The Fermi velocity and density of states near the Fermi level of 8 crystals that contain copper are tabulated below. I obtained them from calculations with r2SCAN+D3(BJ), carried out in VASP. Before these calculations, all structures had been relaxed with PBEsol. The column with the mean atomic mass comes from the formula alone.

```
crystal,mean Fermi velocity (×10⁵ m/s),DOS within 0.2 eV of the Fermi level (states/eV per atom),mean atomic mass (u)
CuHgO2 (P3m1),1.945,0.775,74.0
LaCu2 (P6/mmm),5.690,0.581,88.7
CuO (P4_2/mmc),2.997,0.547,39.8
Al2Cu (I4/mmm),11.735,0.350,39.2
ZnCuO2 (P3m1),2.257,0.633,40.2
AlCuAg2 (I-4m2),10.715,0.298,76.6
CuAgAuSn (P3m1),9.638,0.366,121.8
In2CuSn (C2/m),11.715,0.367,103.0
```

Density of states near the Fermi level and Fermi velocity broadly move in opposite directions. Most crystals with a higher density of states near the Fermi level have a lower Fermi velocity. Not every crystal fits. Compared with CuO, LaCu2 has a higher density of states near the Fermi level (0.581 states/eV per atom versus 0.547 states/eV per atom) but a higher Fermi velocity (5.690 ×10⁵ m/s versus 2.997 ×10⁵ m/s). Averaged over the 3 crystals that contain oxygen, the density of states near the Fermi level is 0.652 states/eV per atom, against 0.392 states/eV per atom for the rest. CuHgO2 has the highest density of states near the Fermi level in the table, at 0.775 states/eV per atom, and AlCuAg2 the lowest density of states near the Fermi level, at 0.298 states/eV per atom.